My calculations with PBE+U in VASP gave the formation energy, maximum atomic spin moment and volume per atom of the 17 crystals of space group Cmcm that contain oxygen shown in the table. The column with the mean atomic mass only depends on the formula, so it is not a calculated result.

<table>
<tr><th>crystal</th><th>formation energy (eV/atom)</th><th>max. spin moment of an atom (μB)</th><th>mean atomic mass (u)</th><th>volume per atom (Å³)</th></tr>
<tr><td>Ga2InFe3O9</td><td>-1.87</td><td>4.24</td><td>37.7</td><td>11.33</td></tr>
<tr><td>LiVMnO4</td><td>-2.38</td><td>4.59</td><td>25.3</td><td>11.83</td></tr>
<tr><td>KInCoO3</td><td>-1.62</td><td>2.69</td><td>43.5</td><td>15.02</td></tr>
<tr><td>Na6VO5</td><td>-1.83</td><td>1.02</td><td>22.4</td><td>12.96</td></tr>
<tr><td>K2VO3</td><td>-2.28</td><td>1.06</td><td>29.5</td><td>16.28</td></tr>
<tr><td>Mn2CrIn3O9</td><td>-2.01</td><td>4.17</td><td>43.4</td><td>12.32</td></tr>
<tr><td>InFeO3</td><td>-1.84</td><td>4.24</td><td>43.7</td><td>12.25</td></tr>
<tr><td>MnFeCuO4</td><td>-1.45</td><td>4.15</td><td>34.0</td><td>11.09</td></tr>
<tr><td>KNa2NiO3</td><td>-1.41</td><td>1.97</td><td>27.4</td><td>14.90</td></tr>
<tr><td>BaCa2Mn2O7</td><td>-2.60</td><td>3.02</td><td>36.6</td><td>12.20</td></tr>
<tr><td>GaIn2Co3O9</td><td>-1.60</td><td>2.97</td><td>41.3</td><td>11.41</td></tr>
<tr><td>K3FeNiO4</td><td>-1.48</td><td>2.99</td><td>32.9</td><td>16.97</td></tr>
<tr><td>Co2BiAsO6</td><td>-1.56</td><td>2.72</td><td>49.8</td><td>13.65</td></tr>
<tr><td>VMnCuO4</td><td>-1.93</td><td>4.59</td><td>33.3</td><td>12.12</td></tr>
<tr><td>Rb3VPdO4</td><td>-1.65</td><td>1.75</td><td>53.1</td><td>20.32</td></tr>
<tr><td>SrLa3VO8</td><td>-3.50</td><td>0.00</td><td>52.6</td><td>16.57</td></tr>
<tr><td>NaCaVO4</td><td>-2.78</td><td>0.00</td><td>25.4</td><td>14.45</td></tr>
</table>

Crystals with a larger volume per atom mostly have a smaller maximum atomic spin moment, though this is a tendency and not a strict rule. For K3FeNiO4 and Na6VO5, the relation is reversed. The volume per atom of K3FeNiO4 is larger (16.97 Å³ against 12.96 Å³), but its maximum atomic spin moment is larger (2.99 μB against 1.02 μB).